### Ionisation energy, electron affinity and minimum direct gap across films with (11-20) faces

The values in this table are ionisation energy, electron affinity and minimum direct gap for 11 films with (11-20) faces, calculated in GPAW at the HSE06@PBE level. All structures used here come from an earlier relaxation with PBE.

```
crystal            crystal structure    film  ionisation energy (eV)  electron affinity (eV)  minimum direct gap (eV)
BaCO3(11-20)                     R3m  10.8 Å                   6.536                   0.984                    5.635
Li2NbSbO6(11-20)                 R-3  10.4 Å                   8.483                   4.549                    3.945
Li2TaSbO6(11-20)                 R-3   7.8 Å                   8.509                   4.694                    3.821
HfAl2CdO6(11-20)               P-3m1   6.8 Å                   6.739                   2.997                    3.756
Cd3Te2Se(11-20)                 P3m1   4.6 Å                   5.999                   3.410                    2.590
MgZnCdTe3(11-20)                P3m1   6.8 Å                   5.871                   3.352                    2.520
Al2GaSb2As(11-20)               P3m1   4.3 Å                   5.514                   3.412                    2.102
InAlN2(11-20)                   P3m1   8.3 Å                   6.083                   4.107                    1.976
AlIn2AsP2(11-20)                P3m1  10.4 Å                   5.679                   3.958                    1.878
Na3Li3Sb2(11-20)                P3m1   7.6 Å                   3.733                   2.499                    1.234
SrMg2Bi2(11-20)                P-3m1   7.3 Å                   4.417                   3.437                    0.980
```

The minimum direct gap is largest for BaCO3(11-20), with 5.635 eV, and smallest for SrMg2Bi2(11-20), with 0.980 eV. In most cases, a crystal whose minimum direct gap is larger also has an ionisation energy that is higher. BaCO3(11-20) goes against this. Its minimum direct gap is larger than that of Li2TaSbO6(11-20) (5.635 eV against 3.821 eV), yet its ionisation energy is lower (6.536 eV against 8.509 eV). The mean minimum direct gap is 4.289 eV for the 4 crystals that contain oxygen and 1.897 eV for all the others.